**Computed mean nearest-neighbour distance and surface energy of films that contain copper**

Below are mean nearest-neighbour distance and surface energy of 17 films that contain copper, calculated with MEAM using LAMMPS.

```
crystal        crystal structure    film  mean nearest-neighbour distance (Å)  surface energy (J/m²)
Ni3Cu4(100)                 C2/m   4.1 Å                                2.433                  1.426
Ni2Cu(11-20)           CdI2 type   3.8 Å                                2.419                  1.732
Cu5Pt(10-10)               P-3m1   9.0 Å                                2.509                  1.396
CoCu3(001)                  Cmcm   7.0 Å                                2.487                  1.492
NiCu5(100)                  C2/m   3.8 Å                                2.432                  1.405
Co2Cu(001)                  C2/m  11.3 Å                                2.468                  1.647
Cu5Pd(100)                  C2/m   6.3 Å                                2.488                  1.023
Cu3Pd(311)            Cu3Au type   6.6 Å                                2.485                  1.531
Ni2Cu3(10-11)               R-3m   8.6 Å                                2.477                  1.577
NiCu4(001)                  C2/m   5.4 Å                                2.484                  1.416
NiCu2(100)                  Immm   5.0 Å                                2.437                  1.546
Cu3Pt(111)            Cu3Au type  10.8 Å                                2.581                  1.377
CoCu5(001)                  P2/m   6.2 Å                                2.515                  1.197
Cu2Pd5(100)                 C2/m  16.4 Å                                2.535                  1.342
CoCu4(100)                  C2/m   7.3 Å                                2.495                  1.444
Ni2Cu5(100)                 C2/m   4.1 Å                                2.443                  1.424
NiCu(110)                   C2/m   4.8 Å                                2.430                  1.750
```

NiCu(110) and Cu5Pd(100) mark the two ends of the range in surface energy, with 1.750 J/m² and 1.023 J/m². Crystals with a higher surface energy mostly have a smaller mean nearest-neighbour distance.

The trend does not hold for Cu3Pd(311) and NiCu5(100). Although the surface energy of Cu3Pd(311) is higher (1.531 J/m² versus 1.405 J/m²), its mean nearest-neighbour distance is larger (2.485 Å versus 2.432 Å). Another case runs against the tendency. The surface energy of Ni2Cu3(10-11) (1.577 J/m²) is higher than that of Ni3Cu4(100) (1.426 J/m²), whereas the mean nearest-neighbour distance of Ni2Cu3(10-11) (2.477 Å) is larger than the mean nearest-neighbour distance of Ni3Cu4(100) (2.433 Å). Averaged over the 3 crystals that contain palladium, the surface energy is 1.299 J/m². The remaining crystals average 1.488 J/m².